Data for point defects in crystals that contain arsenic: calculated change in volume per atom and distance to the site's neighbours

The table below lists the change in volume per atom and distance to the site's neighbours of 17 point defects in crystals that contain arsenic. All values were calculated with PBEsol in VASP.

```
crystal,crystal structure,defect,change in volume (%),mean distance to neighbours (Å)
Li2Mg3As2Se,P4/mmm,"I-doped, cell of 32 atoms",1.865,2.880
In3Sb2As,P-3m1,"Ge-doped, cell of 24 atoms",-0.136,2.854
AlGaSbAs,Pmm2,"Pb-doped, cell of 32 atoms",2.445,2.830
SrIn2As2,P6_3/mmc,"Pb-doped, cell of 30 atoms",1.971,2.830
In5SbAs4,Cm,20% Pb,4.652,2.801
Li2Fe2AsP,P4mm,6.25% Mg,0.412,2.750
RbZn4As3,P4/mmm,"Sn-doped, cell of 32 atoms",0.822,2.705
SrCu4As2,R-3m,25% Si,-0.529,2.701
GaInSbAs,Pmm2,"25% Cd, −1.5% biaxial strain in the (001) plane",0.596,2.677
Al4SbAs3,Cm,"Cd-doped, +1.2% biaxial strain in the (10-10) plane, cell of 32 atoms",-0.173,2.618
AlIn2AsP2,I-4m2,"Ge-doped, cell of 30 atoms",0.130,2.576
In2SbAs,P3m1,12.5% Zn,-3.747,2.543
Al3In2AsP4,R3m,"Mg-doped, cell of 40 atoms",-0.405,2.487
Mn3CuAs2,P4mm,25% P,-2.511,2.448
Al5GaAs2P4,Cm,"Ge-doped, cell of 36 atoms",0.805,2.428
Al5InSb3As3,P3m1,"Si-doped, cell of 48 atoms",-0.943,2.427
FeAs2,Pnnm,"Si-doped, cell of 24 atoms",-0.420,2.369
```

Of the crystals listed, In5SbAs4 with 20% Pb has the largest change in volume per atom, at 4.652 %, and In2SbAs with 12.5% Zn has the smallest change in volume per atom, at −3.747 %. Broadly, the distance to the site's neighbours follows the change in volume per atom: a larger change in volume per atom mostly goes with a larger distance to the site's neighbours. Ge-doped Al5GaAs2P4 and SrCu4As2 with 25% Si show an exception. The change in volume per atom is larger for Ge-doped Al5GaAs2P4 (0.805 %, against −0.529 % for SrCu4As2 with 25% Si), yet the distance to the site's neighbours of Ge-doped Al5GaAs2P4 is smaller: 2.428 Å against 2.701 Å. Comparing Sn-doped RbZn4As3 with Ge-doped In3Sb2As gives one more exception: Sn-doped RbZn4As3 has a larger change in volume per atom, 0.822 % against −0.136 %, yet a smaller distance to the site's neighbours, 2.705 Å against 2.854 Å.